# Zinc-doped crystals: calculated change in volume per atom, substitution energy and distance to the site's neighbours

Below are calculated values of the change in volume per atom, substitution energy and distance to the site's neighbours for 14 zinc-doped crystals. The method is SevenNet-0, and the program is SevenNet.

| crystal | crystal structure | defect | change in volume (%) | substitution energy (eV) | mean distance to neighbours (Å) |
|---|---|---|---|---|---|
| InCu3O2 | R-3m | Zn-doped, cell of 24 atoms | -2.3 | 0.140 | 2.00 |
| Al3GaInN5 | R3m | Zn-doped, cell of 40 atoms | -1.4 | -0.020 | 2.01 |
| Al3GaIn2N6 | Cm | Zn-doped, cell of 36 atoms | -1.0 | 0.247 | 2.07 |
| Ag | fcc | Zn-doped, cell of 27 atoms | -0.7 | -0.106 | 2.92 |
| Ga4InSb5 | Cm | Zn-doped, cell of 30 atoms | -0.5 | 0.029 | 2.68 |
| TiAl3 | Cu3Au type | Zn-doped, cell of 32 atoms | -0.2 | 0.220 | 2.81 |
| Mg2Ga3Ru | R-3m | Zn-doped, cell of 24 atoms | -0.2 | 0.238 | 2.84 |
| Al10WMo | P312 | Zn-doped, cell of 48 atoms | 0.0 | 0.366 | 2.80 |
| Al2GaCo2 | P3m1 | Zn-doped, cell of 30 atoms | 0.3 | 1.155 | 2.46 |
| MgO | rock salt | Zn-doped, cell of 32 atoms | 0.4 | 2.686 | 2.16 |
| ErYCu2 | Heusler | Zn-doped, cell of 32 atoms | 0.6 | -0.103 | 3.02 |
| Al3Rh | P4/mmm | Zn-doped, cell of 32 atoms | 0.8 | 2.517 | 2.73 |
| SiC | P6_3mc | Zn-doped, cell of 32 atoms | 1.8 | 3.737 | 2.05 |
| LiC6 | P6/mmm | Zn-doped, cell of 28 atoms | 16.2 | 2.452 | 2.78 |

In most cases, a higher substitution energy goes with a larger change in volume per atom. The tendency fails for Zn-doped Al3GaIn2N6 and Zn-doped ErYCu2. Of the two, Zn-doped Al3GaIn2N6 has the higher substitution energy, with 0.247 eV against -0.103 eV. But the change in volume per atom of Zn-doped Al3GaIn2N6 is smaller: -1.0 % against 0.6 %.

Only neutral defects are considered. Atoms removed or added are exchanged with the pure elements.